**Results for films that contain copper: mean nearest-neighbour distance and density of states near the Fermi level**

Listed below are 12 films that contain copper together with their mean nearest-neighbour distance and density of states near the Fermi level, as calculated with PBEsol using VASP.

| crystal | crystal structure | film | mean nearest-neighbour distance (Å) | DOS within 0.2 eV of the Fermi level (states/eV per atom) |
|---|---|---|---|---|
| TiAlCoCu(110) | P4mm | 7.9 Å | 2.427 | 0.7 |
| NiCu3Ru(110) | I4mm | 7.1 Å | 2.442 | 1.1 |
| LaCu2Si2(100) | I4/mmm | 4.1 Å | 2.467 | 0.4 |
| CuIr(11-20) | WC type | 4.0 Å | 2.469 | 1.1 |
| CuAg(11-20) | P3m1 | 6.9 Å | 2.517 | 0.3 |
| AlCu3(100) | Pmmn | 8.3 Å | 2.529 | 0.4 |
| Al3CuAg(11-20) | P3m1 | 6.3 Å | 2.537 | 0.3 |
| GdAl3Cu(100) | I4mm | 4.1 Å | 2.556 | 0.6 |
| GaCuAuSn(10-10) | – | 7 Å, Ga at the surface | 2.560 | 0.4 |
| CuAuSn2(10-10) | P-3m1 | 14.7 Å | 2.638 | 0.4 |
| Cu2Ag2AuSn(001) | – | 13 Å, Au at the surface | 2.653 | 0.4 |
| La3Cu4Hg2(11-20) | – | 8 Å, Cu at the surface | 2.729 | 1.0 |

The mean nearest-neighbour distance ranges from 2.427 Å for TiAlCoCu(110) to 2.729 Å for La3Cu4Hg2(11-20). Knowing the mean nearest-neighbour distance of a crystal in this table gives no clear indication of its density of states near the Fermi level.